Crystals of space group I-4 compared by elastic constant C12, minimum optical phonon frequency and volume per atom

Here we compare 9 crystals of space group I-4 by their elastic constant C12, minimum optical phonon frequency and volume per atom. All values come from calculations with SevenNet-0 in SevenNet 0.13.0.

| crystal | C12 (GPa) | min. optical phonon at Γ (cm⁻¹) | volume per atom (Å³) |
|---|---|---|---|
| Zr2HfSiO8 | 301.5 | 61.52 | 10.96 |
| ZrHfGeSnO8 | 285.5 | 49.65 | 11.26 |
| Zn4SiSnO8 | 98.1 | 78.60 | 12.93 |
| ZnAgPO4 | 55.4 | 49.39 | 14.32 |
| Al4GaP5 | 62.0 | 121.23 | 20.87 |
| Al5As4P | 51.5 | 117.12 | 22.94 |
| Zn2GeSnAs4 | 45.0 | 64.00 | 24.90 |
| AlIn4As5 | 33.3 | 61.82 | 28.31 |
| Cu2SnPbTe4 | 33.6 | 27.91 | 33.49 |

The lowest elastic constant C12 belongs to AlIn4As5 (33.3 GPa), the highest elastic constant C12 to Zr2HfSiO8 (301.5 GPa). Crystals with a higher elastic constant C12 mostly have a smaller volume per atom. Al4GaP5 runs against this tendency: its elastic constant C12 is higher than that of ZnAgPO4 (62.0 GPa against 55.4 GPa), yet its volume per atom is larger (20.87 Å³ against 14.32 Å³). Splitting the table, we find a mean elastic constant C12 of 185.1 GPa for the 4 crystals that contain oxygen and of 45.1 GPa for all others. These calculations leave open whether every crystal here can be made. Some of them exist only on paper.